# Crystals that contain cadmium: elastic constant C12, band gap and minimum optical phonon frequency

Here are 8 crystals that contain cadmium with their elastic constant C12, band gap and minimum optical phonon frequency, all calculated with LDA in CP2K.

```
crystal,structure,C12 (GPa),band gap (eV),min. optical phonon at Γ (cm⁻¹)
Al2Cd2Se5,P-3m1,40.27,0.296,35.45
CdSiSe2,P-6m2,58.40,0.000,34.47
CdHgTeSe,P4/mmm,62.51,0.000,22.34
HgCdTe2,P3m1,38.47,0.000,22.33
Cd2Hg2SeS3,P3m1,53.93,0.000,21.95
CdHgI4,P-4m2,7.14,1.362,20.71
Cd4HgTe5,R3m,35.35,0.269,18.84
CdPbI4,P3m1,15.38,1.733,16.21
```

As a rule, though not a strict one, a crystal with a higher elastic constant C12 has a smaller band gap. Compare Al2Cd2Se5 with HgCdTe2. The elastic constant C12 is 40.27 GPa for Al2Cd2Se5 and 38.47 GPa for HgCdTe2. The band gap is 0.296 eV and 0.000 eV. So Al2Cd2Se5 has the higher elastic constant C12 and yet the larger band gap.